## Calculated values of formation energy and volume per atom for crystals that contain chromium

The table lists 12 crystals that contain chromium together with their formation energy and volume per atom, calculated with PBEsol in VASP. No calculation enters the mean atomic mass, which is given by the formula of each crystal.

```
crystal    structure  formation energy (eV/atom)  volume per atom (Å³)  mean atomic mass (u)
CrFeB7C           Pm                      -0.119                 7.040                  19.6
Cr2MoB12        Immm                      -0.280                 7.681                  22.0
TiVCrN3        P-3m1                      -1.227                 8.725                  32.1
Ti2CrWC4        R-3m                      -0.468                 9.503                  47.5
CrMo5N6         C2/m                      -0.626                 9.508                  51.3
CrMo7N8         P3m1                      -0.636                 9.631                  52.2
NbCrC2        P4/mmm                      -0.157                 9.941                  42.2
MnCrCdO4        C2/c                      -1.654                11.415                  40.5
Cr5Mo3        P4/mmm                       0.079                12.789                  68.5
CrReW2O12       Imm2                      -1.864                13.439                  49.9
NbCrGe          P3m1                       0.221                15.351                  72.5
Zr2Cr2ReW       C2/m                      -0.171                16.139                 109.4
```

The volume per atom ranges from 7.040 Å³ for CrFeB7C to 16.139 Å³ for Zr2Cr2ReW. The volume per atom and the mean atomic mass tend to rise together across the table. The tendency does not hold for MnCrCdO4 and CrMo5N6. With a volume per atom of 11.415 Å³, MnCrCdO4 exceeds CrMo5N6 (9.508 Å³), but the mean atomic mass of MnCrCdO4, 40.5 u, is lower than that of CrMo5N6, 51.3 u.